**Computed formation energy and mean nearest-neighbour distance of selected crystals of space group R3**

Listed below are the formation energy and mean nearest-neighbour distance of 12 crystals of space group R3. All values were obtained from r2SCAN calculations in VASP.

| crystal | formation energy (eV/atom) | mean nearest-neighbour distance (Å) |
|---|---|---|
| NaTi2BiO6 | −2.6852 | 1.97 |
| Al2GaInO6 | −2.6199 | 1.92 |
| ZrHf3WMoN6 | −1.1757 | 2.23 |
| ScAl2GaSe6 | −1.0305 | 2.55 |
| LuAlGa2Se6 | −0.9494 | 2.52 |
| Pd4Sb4TeSe3 | −0.4239 | 2.66 |
| Ga3PN2 | −0.3919 | 2.03 |
| Ga3AsN2 | −0.2853 | 2.05 |
| Pd4SeS7 | −0.2807 | 2.21 |
| Ga3SbN2 | −0.0799 | 2.04 |
| Si5Ge2SnC4 | 0.2409 | 2.01 |
| Ge7C5 | 0.5401 | 1.86 |

The data give no indication of a systematic dependence of the formation energy on the mean nearest-neighbour distance. Along Ga3PN2 −0.3919 eV/atom, Ga3AsN2 −0.2853 eV/atom, Ga3SbN2 −0.0799 eV/atom, where only one element changes, going down its group, the formation energy increases monotonically.